This table covers 11 crystals that contain niobium and gives transverse speed of sound, formation energy and longitudinal speed of sound for each. The values come from MACE-MPA-0+D3(BJ) calculations run in MACE.

```
crystal      structure  transverse speed of sound (km/s)  formation energy (eV/atom)  longitudinal speed of sound (km/s)
TaNbB2O8         I-4m2                               4.7                     -2.8000                               8.242
Y6TaNbO14         C2/m                               3.9                     -3.5724                               6.974
Sc2TaNbO8           P2                               3.4                     -3.3190                               6.652
Y3NbO7            Pnma                               3.6                     -3.5057                               6.526
Cs2TaNbO6       P4/mmm                               3.8                     -2.5074                               6.522
LiNbO3             R3c                               3.4                     -2.6755                               6.158
NaNbO3             R-3                               3.0                     -2.6149                               5.520
NbBiO4            P2/c                               2.7                     -2.2827                               5.326
Na3LiNb4O12         C2                               2.5                     -2.5637                               5.134
NbTlC2          P6_3mc                               1.6                      0.8763                               3.525
NbAu3Te3Se         R3m                               1.3                     -0.1940                               2.435
```

NbTlC2 has the highest formation energy in the table, 0.8763 eV/atom. Y6TaNbO14 has the lowest formation energy, -3.5724 eV/atom. Formation energy and longitudinal speed of sound run in opposite directions, as a rule. A higher formation energy mostly comes with a lower longitudinal speed of sound. Exceptions exist. Take TaNbB2O8: its formation energy, -2.8000 eV/atom, is higher than that of Y3NbO7, -3.5057 eV/atom. Yet its longitudinal speed of sound, 8.242 km/s, is higher than that of Y3NbO7, 6.526 km/s. Split the table. The 4 crystals that contain tantalum average -3.0497 eV/atom in formation energy, the remaining ones -1.8515 eV/atom.